Below are the volume per atom and density of 15 crystals that contain bismuth. These were computed, not measured. We used vdW-DF-cx as run in SIESTA. The mean atomic mass was not a result of the calculations. It followed from the formula.

```json
[
  {"crystal": "Ge2BiSbS5", "structure": "R3m", "volume per atom (Å³)": 23.4, "density (g/cm³)": 5.025, "mean atomic mass (u)": 71},
  {"crystal": "LiNbAlBiO6", "structure": "Pm", "volume per atom (Å³)": 11.9, "density (g/cm³)": 6.042, "mean atomic mass (u)": 43},
  {"crystal": "GeBi2As2I2", "structure": "R-3m", "volume per atom (Å³)": 30.2, "density (g/cm³)": 7.016, "mean atomic mass (u)": 128},
  {"crystal": "Ga2In2BiAs3", "structure": "P3m1", "volume per atom (Å³)": 28.6, "density (g/cm³)": 5.836, "mean atomic mass (u)": 100},
  {"crystal": "GaInBiCl", "structure": "P6_3mc", "volume per atom (Å³)": 32.4, "density (g/cm³)": 5.501, "mean atomic mass (u)": 107},
  {"crystal": "K2Pb3Bi", "structure": "R-3m", "volume per atom (Å³)": 35.3, "density (g/cm³)": 7.123, "mean atomic mass (u)": 151},
  {"crystal": "NaBiS2", "structure": "R-3m", "volume per atom (Å³)": 24.2, "density (g/cm³)": 5.087, "mean atomic mass (u)": 74},
  {"crystal": "AgBiTe2", "structure": "P4/mmm", "volume per atom (Å³)": 29.2, "density (g/cm³)": 8.146, "mean atomic mass (u)": 143},
  {"crystal": "BaPbBiSbS6", "structure": "Cm", "volume per atom (Å³)": 26.7, "density (g/cm³)": 5.386, "mean atomic mass (u)": 87},
  {"crystal": "ScAlBi2O6", "structure": "P4/mmm", "volume per atom (Å³)": 11.9, "density (g/cm³)": 8.183, "mean atomic mass (u)": 59},
  {"crystal": "Pb2BiSbS6", "structure": "C2/m", "volume per atom (Å³)": 26.1, "density (g/cm³)": 5.954, "mean atomic mass (u)": 94},
  {"crystal": "Ba2BiSbS6", "structure": "C2/m", "volume per atom (Å³)": 27.4, "density (g/cm³)": 4.832, "mean atomic mass (u)": 80},
  {"crystal": "LiBiSe2", "structure": "R-3m", "volume per atom (Å³)": 24.1, "density (g/cm³)": 6.439, "mean atomic mass (u)": 93},
  {"crystal": "Cu3Ag3Bi2", "structure": "Pmm2", "volume per atom (Å³)": 18.1, "density (g/cm³)": 10.675, "mean atomic mass (u)": 117},
  {"crystal": "InBiSeO2", "structure": "I4mm", "volume per atom (Å³)": 17.8, "density (g/cm³)": 8.127, "mean atomic mass (u)": 87}
]
```

The mean volume per atom was 13.9 Å³ for the 3 crystals that contain oxygen. It was 27.1 Å³ for all other crystals. Volume per atom and mean atomic mass tended to rise together. A larger volume per atom usually came with a higher mean atomic mass. The tendency failed for Ba2BiSbS6 and Cu3Ag3Bi2. Ba2BiSbS6 had a larger volume per atom (27.4 Å³ against 18.1 Å³). But its mean atomic mass of 80 u was lower than the 117 u of Cu3Ag3Bi2.